Notes on net spin moment per atom outside the frozen 4f shells and formation energy of crystals of space group C2/m that contain boron

For 8 crystals of space group C2/m that contain boron I calculated the net spin moment per atom outside the frozen 4f shells and formation energy with PBE, using VASP 6.6.1. The results are in the table.

| crystal | net moment per atom, without frozen 4f (μB) | formation energy (eV/atom) |
|---|---|---|
| Nd2Ni5B4 | 0.00 | -0.47 |
| Ho2Co5B4 | 0.07 | -0.43 |
| Tb4Fe3B6 | 0.00 | -0.40 |
| Tm2Mn4NiB4 | 0.69 | -0.32 |
| Sm2Ga3Co14B2 | 0.67 | -0.15 |
| Sm4Fe3B5 | 0.40 | -0.09 |
| Nd2Fe13Co4B2 | 1.58 | -0.03 |
| Tb7Cr4B9 | 0.41 | 0.13 |

Of all entries, Tb7Cr4B9 comes out with the highest formation energy (0.13 eV/atom). The lowest formation energy is that of Nd2Ni5B4, at -0.47 eV/atom. As a rule in this table, a higher formation energy goes together with a larger net spin moment per atom outside the frozen 4f shells. I note Sm4Fe3B5 against Tm2Mn4NiB4 as an exception: the formation energy is -0.09 eV/atom vs. -0.32 eV/atom, so the formation energy of Sm4Fe3B5 is higher, while its net spin moment per atom outside the frozen 4f shells, 0.40 μB, is smaller than the 0.69 μB I get for Tm2Mn4NiB4.